For 7 films with (11-20) faces I ran r2SCAN calculations in the unnamed code. The table gives the resulting net spin moment per atom, work function and density of states near the Fermi level. The geometries come from an earlier PBEsol relaxation.

```
crystal             crystal structure                    film  net moment per atom (μB)  work function (eV)  DOS within 0.2 eV of the Fermi level (states/eV per atom)
AlCo2(11-20)                    P-3m1                   7.9 Å                      0.88               4.901                                                       0.50
Co2Ni2Pt(11-20)                   R3m                   3.9 Å                      1.22               4.647                                                       0.85
FeCo5(11-20)                    P-6m2                   7.4 Å                      1.98               4.371                                                       0.72
CoCuAg(11-20)                    P3m1                   4.0 Å                      0.68               4.297                                                       0.45
CoCu2Ag(11-20)                  P-6m2                   5.2 Å                      0.48               4.294                                                       0.43
InCo3Ni3Pd2(11-20)                  –  8 Å, In at the surface                      0.95               4.268                                                       0.90
CoAg(11-20)                   WC type                   9.3 Å                      0.92               4.234                                                       0.61
```

FeCo5(11-20) has the largest net spin moment per atom in the table, 1.98 μB. CoCu2Ag(11-20) has the smallest, 0.48 μB. Where the net spin moment per atom is larger, the density of states near the Fermi level is mostly higher as well. FeCo5(11-20) and InCo3Ni3Pd2(11-20) go against this. FeCo5(11-20) has the larger net spin moment per atom (1.98 μB against 0.95 μB), yet its density of states near the Fermi level is lower: 0.72 states/eV per atom against 0.90 states/eV per atom. Averaged over the 3 crystals that contain silver, the net spin moment per atom is 0.69 μB. For the others it is 1.26 μB.